**Crystals that contain tellurium: calculated band gap and formation energy**

What follows is a table of 10 crystals that contain tellurium together with their band gap and formation energy, each value calculated with optPBE-vdW in VASP 6.6.1.

\begin{tabular}{lrrr}
\hline
crystal & structure & band gap (eV) & formation energy (eV/atom) \\
\hline
Ga2TeS2 & I4\_1md & 2.0 & -0.66 \\
MgZnTe2 & P3m1 & 1.2 & -0.69 \\
AlAgTe2 & I-42d & 1.0 & -0.37 \\
ZnCdTe2 & P3m1 & 0.5 & -0.43 \\
SiTe2 & Ibam & 0.2 & 0.00 \\
ZnAg2GeTe4 & I-4 & 0.0 & -0.16 \\
AgBi3As2Te2 & P-4m2 & 0.0 & 0.10 \\
InCuTe2 & I-42d & 0.0 & -0.26 \\
ZnCu2GeTe4 & I-4 & 0.0 & -0.18 \\
ZnAu2GeTe4 & I-4 & 0.0 & -0.11 \\
\hline
\end{tabular}

For most pairs of crystals in the table, the one whose formation energy is higher has the smaller band gap. The comparison between SiTe2 and InCuTe2 departs from this pattern, since SiTe2 has the higher formation energy, 0.00 eV/atom against -0.26 eV/atom, while its band gap is larger, 0.2 eV against 0.0 eV. For the 3 entries that contain germanium, the band gap averages 0.0 eV, compared with 0.7 eV for all other entries.